Here the calculated density of states near the Fermi level, formation energy and lattice parameter a are shown for 7 crystals of space group Pm-3m that contain boron. The values come from PBE calculations carried out in CP2K.

```
crystal,DOS within 0.2 eV of the Fermi level (states/eV per atom),formation energy (eV/atom),a (Å)
Sc3BBi,0.5,-0.60,4.6855
LaB6,0.1,-0.54,4.1608
Sc3InB,0.9,-0.42,4.6859
YB6,0.1,-0.41,4.0976
Ti3AlB,0.6,-0.40,4.2723
Sc3TlB,0.9,-0.38,4.6910
LuB6,0.1,-0.29,4.0777
```

As a general tendency, the density of states near the Fermi level and the lattice parameter a rise together: crystals whose density of states near the Fermi level is higher usually have a larger lattice parameter a. One exception is Ti3AlB compared with Sc3BBi: its density of states near the Fermi level is higher, 0.6 states/eV per atom against 0.5 states/eV per atom, but its lattice parameter a of 4.2723 Å is smaller than the 4.6855 Å of Sc3BBi. The lattice parameter a ranges from 4.0777 Å for LuB6 to 4.6910 Å for Sc3TlB.